We report the longitudinal speed of sound, Debye temperature and Poisson's ratio of 10 crystals that contain lanthanum, calculated at the PET-OMAD-S level with UPET.

| crystal | longitudinal speed of sound (km/s) | elastic Debye temperature (K) | Poisson's ratio |
|---|---|---|---|
| LaAgPb2 (P4/nmm) | 2.75 | 155.0 | 0.3294 |
| La4AlAgSn2 (C2/m) | 3.56 | 195.1 | 0.3394 |
| LiLa2Ag3 (R-3m) | 3.59 | 246.5 | 0.2425 |
| LaInGe (P6_3/mmc) | 3.68 | 219.8 | 0.3031 |
| La3YSe4 (Pm-3m) | 3.70 | 192.0 | 0.3664 |
| La2ZnSi (Amm2) | 4.13 | 267.9 | 0.2483 |
| La2Pd3Pt3 (P-4m2) | 4.34 | 324.5 | 0.2318 |
| BaLaSi4 (P2/m) | 4.50 | 255.5 | 0.3516 |
| La2Be3P4 (P-6m2) | 5.25 | 345.8 | 0.2786 |
| LaCo2Si2 (I4/mmm) | 5.93 | 462.9 | 0.2319 |

With 0.3664, the Poisson's ratio of La3YSe4 is the highest in the set. At the other end, La2Pd3Pt3 has 0.2318. Crystals with a higher Poisson's ratio tend to have a lower Debye temperature. An exception is BaLaSi4, whose Poisson's ratio of 0.3516 exceeds that of LaAgPb2 (0.3294), yet whose Debye temperature (255.5 K) is higher than that of LaAgPb2 (155.0 K). The Poisson's ratio barely separates La2Pd3Pt3 (0.2318) from LaCo2Si2 (0.2319), whereas the Debye temperature does (324.5 K versus 462.9 K).